Calculations with LDA in VASP 6.6.1 gave the density of states near the Fermi level, mean nearest-neighbour distance and density shown here for 15 crystals that contain tungsten. The mean atomic mass is not a calculated result. It follows from the chemical formula.

| crystal | structure | DOS within 0.2 eV of the Fermi level (states/eV per atom) | mean nearest-neighbour distance (Å) | density (g/cm³) | mean atomic mass (u) |
|---|---|---|---|---|---|
| W2Te | P-3m1 | 0.9 | 2.7193 | 15.5 | 165.1 |
| MnW3 | R-3m | 0.8 | 2.6482 | 17.5 | 151.6 |
| TaWGe | P4/nmm | 0.7 | 2.6153 | 15.2 | 145.8 |
| RuW | WC type | 0.8 | 2.7083 | 16.6 | 142.5 |
| TaCr2W2 | I4/mmm | 0.5 | 2.6015 | 15.4 | 130.5 |
| HfWN | P31m | 0.3 | 2.1132 | 16.0 | 125.4 |
| Co2NiW3 | P-3m1 | 0.9 | 2.4519 | 15.9 | 121.3 |
| WMo4 | I4/m | 0.6 | 2.7014 | 12.4 | 113.5 |
| WSe3 | ReO3 type | 0.7 | 2.4327 | 6.1 | 105.2 |
| WSiGe | Cm | 0.2 | 2.5973 | 11.3 | 94.9 |
| TaWMo3N5 | P3m1 | 0.4 | 2.1541 | 12.1 | 72.3 |
| WS3 | ReO3 type | 0.6 | 2.3083 | 4.7 | 70.0 |
| NbWS4 | P-6m2 | 0.4 | 2.4186 | 6.3 | 67.5 |
| AlWN2 | Pmm2 | 0.2 | 2.1083 | 10.6 | 59.7 |
| VWSi4 | F222 | 0.5 | 2.4804 | 7.5 | 57.9 |

WS3 has the lowest density in the table, at 4.7 g/cm³. The highest density, 17.5 g/cm³, is found for MnW3. The table shows a tendency for the density to be higher in crystals whose mean atomic mass is higher. The tendency does not hold in every case. Compare W2Te and RuW: the former has the higher mean atomic mass (165.1 u against 142.5 u), but its density is lower (15.5 g/cm³ against 16.6 g/cm³). That W2Te is less dense than RuW despite heavier atoms is due to the volume per atom, which is 17.634 Å³ in W2Te and 14.276 Å³ in RuW.